# Results for point defects in crystals that contain bismuth: substitution energy, change in volume per atom and density of states near the Fermi level

In the table below are the substitution energy, change in volume per atom and density of states near the Fermi level of 8 point defects in crystals that contain bismuth. These values were not taken from elsewhere but calculated by us with r2SCAN in VASP.

```
crystal,crystal structure,defect,substitution energy (eV),change in volume (%),DOS within 0.4 eV of the Fermi level (states/eV per atom)
PtBiTe,P2_13,"Br-doped, cell of 24 atoms",0.32,0.306,0.41
In3Bi3S8,R-3m,"Cd-doped, cell of 28 atoms",-0.50,-0.854,0.20
La2BiO2,I4/mmm,"Sn-doped, cell of 25 atoms",0.78,0.329,0.19
LaTi2BiO6,R32,"Cl-doped, cell of 30 atoms",3.21,5.620,0.44
AuSnBi,P3m1,"Al-doped, cell of 27 atoms",0.11,-0.899,0.48
TaBiSN2,P-6m2,"Si-doped, cell of 30 atoms",-3.42,-1.728,0.10
Nb3Bi,Pm-3n,"Cd-doped, cell of 32 atoms",1.13,-0.266,0.88
Ga2InBi2Sb,P3m1,"Si-doped, cell of 24 atoms",1.20,0.577,0.14
```

Looking across the table, the substitution energy and the change in volume per atom mostly move together, so that a higher substitution energy usually comes with a larger change in volume per atom. This tendency does not hold everywhere. Al-doped AuSnBi has a higher substitution energy than Cd-doped In3Bi3S8 (0.11 eV against -0.50 eV), yet its change in volume per atom of -0.899 % is smaller than the -0.854 % of Cd-doped In3Bi3S8. The change in volume per atom ranges from -1.728 % for Si-doped TaBiSN2 up to 5.620 % for Cl-doped LaTi2BiO6.